The following table contains the calculated distance to the site's neighbours, maximum atomic spin moment and maximum gap near the Fermi level for 11 nickel-doped crystals. All values were obtained with PBE in VASP.

\begin{tabular}{lrrrrr}
\hline
crystal & crystal structure & defect & mean distance to neighbours (Å) & max. spin moment of an atom (μB) & max. gap near the Fermi level (eV) \\
\hline
Al3GaB2P6 & Cm & Ni-doped, cell of 36 atoms & 2.1916 & 0.32 & 0.223 \\
MgZn3O4 & P-4m2 & Ni-doped, cell of 32 atoms & 1.9765 & 1.54 & 0.403 \\
LaFe2BiO6 & R3 & Ni-doped, cell of 30 atoms & 2.0490 & 3.69 & 0.404 \\
CoCO3 & R-3c & Ni-doped, cell of 40 atoms & 2.1014 & 2.58 & 0.472 \\
CaMn2O4 & Fddd & Ni-doped, cell of 28 atoms & 2.1048 & 3.50 & 0.498 \\
MgZn2O3 & Cm & Ni-doped, cell of 36 atoms & 1.9985 & 1.57 & 0.574 \\
ScFeBi2O6 & R3 & Ni-doped, cell of 40 atoms & 2.0250 & 3.95 & 0.613 \\
BaTiAl2O6 & R-3 & Ni-doped, cell of 40 atoms & 1.9955 & 0.73 & 1.034 \\
MnCO3 & R-3c & Ni-doped, cell of 40 atoms & 2.1290 & 4.50 & 1.240 \\
Li2HfWO6 & R3 & Ni-doped, cell of 40 atoms & 2.0764 & 1.33 & 1.313 \\
Li2S & antifluorite & Ni-doped, cell of 48 atoms & 2.4142 & 0.84 & 1.698 \\
\hline
\end{tabular}

The data gave no indication that the distance to the site's neighbours and the maximum gap near the Fermi level were related.